This entry lists 9 crystals of space group F-43m together with their Poisson's ratio, Debye temperature, volume per atom and longitudinal speed of sound, which I obtained from MACE-MPA-0+D3(BJ) calculations in MACE 0.3.16.

| crystal | Poisson's ratio | elastic Debye temperature (K) | volume per atom (Å³) | longitudinal speed of sound (km/s) |
|---|---|---|---|---|
| Mg4TiSiO8 | 0.2637 | 791 | 10.078 | 9.111 |
| SiGeO4 | 0.3546 | 525 | 19.063 | 8.825 |
| TiSiO4 | 0.3870 | 457 | 20.717 | 8.686 |
| Mg4SiSnO8 | 0.2817 | 681 | 10.573 | 8.176 |
| MgIn4CdO8 | 0.3327 | 392 | 13.565 | 5.592 |
| ZnWO4 | 0.4396 | 174 | 26.982 | 4.697 |
| SrCaOsH6 | 0.2328 | 408 | 11.180 | 4.682 |
| CsRbMnF6 | 0.2825 | 239 | 18.998 | 3.485 |
| AlInBi2 | 0.3968 | 121 | 34.699 | 2.825 |

Of all entries, AlInBi2 comes out with the largest volume per atom (34.699 Å³), while Mg4TiSiO8 has the smallest (10.078 Å³). I see the volume per atom and the Poisson's ratio rising together in most cases: a crystal with a larger volume per atom usually has a higher Poisson's ratio. Compare SrCaOsH6 with Mg4TiSiO8: the first has the larger volume per atom (11.180 Å³ against 10.078 Å³) and still the lower Poisson's ratio (0.2328 against 0.2637).